Crystals of space group P-6m2 that contain antimony and their calculated density of states near the Fermi level, lattice parameter a and Fermi velocity

The table below lists the density of states near the Fermi level, lattice parameter a and Fermi velocity of 7 crystals of space group P-6m2 that contain antimony, all of which were calculated with vdW-DF-cx in SIESTA.

| crystal | DOS within 0.2 eV of the Fermi level (states/eV per atom) | a (Å) | mean Fermi velocity (×10⁵ m/s) |
|---|---|---|---|
| InCu2Sb | 0.3 | 4.1511 | 10.02 |
| InAu2Sb | 0.3 | 4.3395 | 9.69 |
| Cu2SnSb | 0.4 | 4.2104 | 8.39 |
| BSbN2 | 0.4 | 3.3840 | 3.42 |
| Cu2AgSb | 0.4 | 4.1273 | 8.58 |
| InNi2Sb | 0.5 | 3.9579 | 6.22 |
| InCo2Sb | 0.9 | 3.9982 | 3.73 |

As a rule, though not without exceptions, the crystals with a larger lattice parameter a are also those with a higher Fermi velocity. An exception to the trend appears when InAu2Sb is compared with InCu2Sb. The lattice parameter a of InAu2Sb, 4.3395 Å, is larger than that of InCu2Sb, 4.1511 Å, and still its Fermi velocity is lower, 9.69 ×10⁵ m/s against 10.02 ×10⁵ m/s. Within the table, InAu2Sb has the largest lattice parameter a, at 4.3395 Å, while BSbN2 has the smallest, at 3.3840 Å.